# Volume per atom and Fermi velocity for a set of crystals that contain lithium

Listed below are 6 crystals that contain lithium with their volume per atom and Fermi velocity. These are calculated values, obtained with PBEsol+SOC in VASP 6.6.1.

```
crystal	volume per atom (Å³)	mean Fermi velocity (×10⁵ m/s)
LiIn (Fd-3m)	19.4	5.727
LiGa2Ru (Heusler)	13.4	7.063
LiY2Ru (Heusler)	20.2	4.494
LiRuPb2 (Heusler)	18.7	4.534
LiIn (CsCl type)	18.6	12.048
LiIn2Ru (Heusler)	16.6	6.349
```

Of the crystals in the table, LiIn (CsCl type) has the highest Fermi velocity, at 12.048 ×10⁵ m/s, and LiY2Ru has the lowest Fermi velocity, at 4.494 ×10⁵ m/s. There is a general tendency for the Fermi velocity to be lower where the volume per atom is larger. An exception can be seen in LiIn (Fd-3m), whose volume per atom (19.4 Å³) is larger than that of LiRuPb2 (18.7 Å³), while its Fermi velocity (5.727 ×10⁵ m/s) is higher than that of LiRuPb2 (4.534 ×10⁵ m/s).